Here we summarize HSE06 calculations in VASP 6.6.1 of the maximum atomic spin moment and gap between filled and empty levels for 10 point defects in crystals that contain carbon. We took the structures as relaxed with PBEsol and did not relax them again.

```
crystal  crystal structure                                     defect  max. spin moment of an atom (μB)  gap between filled and empty levels (eV)
MgAl2C2              P-3m1                                    8.33% P                             0.016                                      0.00
SiC            zinc blende                 In-doped, cell of 32 atoms                             0.078                                      0.00
Cs2PtC2              P-3m1                 Au-doped, cell of 30 atoms                             0.039                                      0.00
SiSnC2                P3m1  C vacancy (site 4 of 6), cell of 35 atoms                             0.002                                      0.24
Si3SnC4               Amm2                  B-doped, cell of 32 atoms                             0.212                                      0.43
Si3PbC4               Pmm2               Pb vacancy, cell of 31 atoms                             0.380                                      0.60
NiCN2                 Cmcm                  O-doped, cell of 32 atoms                             1.553                                      0.87
Si4SnC5                I-4               Si vacancy, cell of 29 atoms                             0.399                                      1.14
CsCSN                 Pnma                 Ga-doped, cell of 32 atoms                             0.578                                      2.29
AgBC4N4              P-43m                 Al-doped, cell of 40 atoms                             0.583                                      2.65
```

On the whole, a larger maximum atomic spin moment goes with a larger gap between filled and empty levels, but not in every case. Compare In-doped SiC and the C vacancy in SiSnC2. The maximum atomic spin moment is larger for In-doped SiC (0.078 μB against 0.002 μB), but the gap between filled and empty levels of In-doped SiC is smaller (0.00 eV against 0.24 eV), contrary to the trend.

Averaged over the 3 crystals that contain nitrogen, the maximum atomic spin moment is 0.905 μB. For the rest of the table it is 0.161 μB. The maximum atomic spin moment is largest for O-doped NiCN2, with 1.553 μB, and smallest for the C vacancy in SiSnC2, with 0.002 μB.